The table lists the density, formation energy and volume per atom of 10 crystals of space group Amm2, calculated with PBE+D3(BJ) in the unnamed plane-wave code.

```json
[
  {"crystal": "AlB5N6", "density (g/cm³)": 2.316, "formation energy (eV/atom)": -0.9898, "volume per atom (Å³)": 9.9},
  {"crystal": "ZnHgH3F", "density (g/cm³)": 6.432, "formation energy (eV/atom)": -0.2070, "volume per atom (Å³)": 12.4},
  {"crystal": "B5SbP6", "density (g/cm³)": 3.083, "formation energy (eV/atom)": 0.4331, "volume per atom (Å³)": 16.2},
  {"crystal": "AlB5As6", "density (g/cm³)": 3.961, "formation energy (eV/atom)": 0.4963, "volume per atom (Å³)": 18.5},
  {"crystal": "AlBAs2", "density (g/cm³)": 3.748, "formation energy (eV/atom)": 0.4577, "volume per atom (Å³)": 20.8},
  {"crystal": "AlB5Sb6", "density (g/cm³)": 4.884, "formation energy (eV/atom)": 0.8998, "volume per atom (Å³)": 23.0},
  {"crystal": "LiAlTe2", "density (g/cm³)": 4.755, "formation energy (eV/atom)": -0.4780, "volume per atom (Å³)": 25.2},
  {"crystal": "SrHfTe6", "density (g/cm³)": 7.343, "formation energy (eV/atom)": -0.6505, "volume per atom (Å³)": 29.2},
  {"crystal": "LaTbTe6", "density (g/cm³)": 7.324, "formation energy (eV/atom)": -1.0397, "volume per atom (Å³)": 30.1},
  {"crystal": "LaCeTe6", "density (g/cm³)": 7.110, "formation energy (eV/atom)": -1.0494, "volume per atom (Å³)": 30.5}
]
```

SrHfTe6 and AlB5N6 mark the two ends of the density range, at 7.343 g/cm³ and 2.316 g/cm³ respectively. Density and volume per atom are positively correlated in this set: crystals whose density is higher mostly have a larger volume per atom.

ZnHgH3F and AlBAs2 run counter to this tendency. With 6.432 g/cm³, ZnHgH3F has a higher density than AlBAs2 with 3.748 g/cm³, but a smaller volume per atom: 12.4 Å³ compared with 20.8 Å³. The relation used here is that density is mean atomic mass divided by volume per atom. The factor 1.6605 converts from u/Å³ to g/cm³. Separating the 5 crystals that contain boron from the others gives mean densities of 3.598 g/cm³ and 6.593 g/cm³, respectively.